# Calculated minimum direct gaps of crystals of two elements

Using PBEsol as implemented in FLEUR, we computed the minimum direct gaps of 8 crystals of two elements. The table below summarizes these values. The crystal structures used here had been relaxed beforehand with a different method, r2SCAN+D3(BJ). Unlike the other columns, the mean atomic mass comes from the formula rather than from the calculations.

| crystal | minimum direct gap (eV) | mean atomic mass (u) |
|---|---|---|
| Bi2Se3 (R-3m) | 0.27 | 131 |
| GaTe (P6_3/mmc) | 0.62 | 99 |
| GaSe (P6_3/mmc) | 0.87 | 74 |
| InS (P6_3/mmc) | 0.75 | 73 |
| ZrS2 (R-3m) | 1.47 | 52 |
| GaS (P6_3/mmc) | 1.67 | 51 |
| GaS (P-6m2) | 1.64 | 51 |
| SnF4 (I4/mmm) | 3.43 | 39 |

The minimum direct gap ranges from 0.27 eV for Bi2Se3 up to 3.43 eV for SnF4. Crystals with a larger minimum direct gap tend to have a lower mean atomic mass. An exception is GaSe: its minimum direct gap is larger than that of InS (0.87 eV against 0.75 eV), yet its mean atomic mass is higher (74 u against 73 u). The minimum direct gap drops steadily along GaS (P6_3/mmc) 1.67 eV, GaSe 0.87 eV, GaTe 0.62 eV, in which only one element changes, each time to the next member down its group.